# Table of distance to the site's neighbours, change in volume per atom, substitution energy and density of states near the Fermi level for zirconium-doped crystals

The following table holds calculated values of the distance to the site's neighbours, change in volume per atom, substitution energy and density of states near the Fermi level for 10 zirconium-doped crystals. The calculations were done with PBE in VASP 6.6.1.

```
crystal,crystal structure,defect,mean distance to neighbours (Å),change in volume (%),substitution energy (eV),DOS within 0.4 eV of the Fermi level (states/eV per atom)
LiTiO2,I4_1/amd,"Zr-doped, cell of 32 atoms",2.1223,2.753,0.1,0.3
Ti2CN,P4/mmm,"Zr-doped, cell of 32 atoms",2.2163,1.983,0.6,0.3
TaNb3Al12,Pmmm,"Zr-doped, cell of 32 atoms",2.8681,1.224,-0.1,0.2
TiTaMo6,P4/mmm,"Zr-doped, cell of 32 atoms",2.7866,0.980,0.6,0.6
Nb,bcc,"Zr-doped, cell of 32 atoms",2.9247,0.711,0.3,1.4
HfNi3,P6_3/mmc,"Zr-doped, cell of 24 atoms",2.6706,0.331,0.2,0.4
HfTi2CN2,P3m1,"Zr-doped, cell of 24 atoms",2.2691,0.327,0.2,0.4
SrPt2,cubic Laves,"Zr-doped, cell of 24 atoms",3.2212,-1.703,0.9,0.6
YGa5Co,P4/mmm,"Zr-doped, cell of 28 atoms",2.9424,-1.765,0.3,0.3
SrAl4,I4/mmm,"Zr-doped, cell of 25 atoms",3.4195,-4.006,1.9,0.4
```

The largest distance to the site's neighbours in the table is found for Zr-doped SrAl4 (3.4195 Å), and the smallest for Zr-doped LiTiO2 (2.1223 Å). A tendency can be seen for the change in volume per atom to be smaller where the distance to the site's neighbours is larger.

An exception is seen with Zr-doped TaNb3Al12 and Zr-doped HfTi2CN2: Zr-doped TaNb3Al12 has the larger distance to the site's neighbours (2.8681 Å against 2.2691 Å), yet its change in volume per atom (1.224 %) is larger than that of Zr-doped HfTi2CN2 (0.327 %). The mean distance to the site's neighbours is 2.3486 Å among the 4 crystals that contain titanium and 3.0078 Å among the others. The defect energies are for neutral defects, with atoms exchanged with the pure elements.